The values below are calculated, not measured. They give the band gaps of 7 crystals that contain germanium, from PBEsol+D3(BJ) runs in SIESTA 5.4.2. We did not relax the structures again. They had been relaxed with PBEsol before. The mean atomic mass comes from the formula alone, not from the calculations. The band gaps here come from PBEsol+D3(BJ). They are usually smaller than measured ones.

| crystal | structure | mean atomic mass (u) | band gap (eV) |
|---|---|---|---|
| Si2GeO6 | C222 | 24.98 | 4.284 |
| SiGeO4 | Cmmm | 27.45 | 2.865 |
| In2SiGeO7 | Cm | 40.21 | 2.375 |
| Zn2GeSnO6 | R3 | 41.81 | 1.415 |
| Ge3SnO8 | Immm | 38.72 | 0.968 |
| GeSnO4 | I4_1md | 42.56 | 0.821 |
| Sr2Ge | Pnma | 82.62 | 0.344 |

The band gap is largest for Si2GeO6 (4.284 eV) and smallest for Sr2Ge (0.344 eV). The table shows a trend. When the mean atomic mass is higher, the band gap is mostly smaller. Among the departures from this tendency is In2SiGeO7. Its mean atomic mass of 40.21 u exceeds the 38.72 u of Ge3SnO8, whereas its band gap (2.375 eV) is larger than the 0.968 eV found for Ge3SnO8. Group the crystals that contain silicon. There are 3 of them, with a mean band gap of 3.175 eV. The others average 0.887 eV.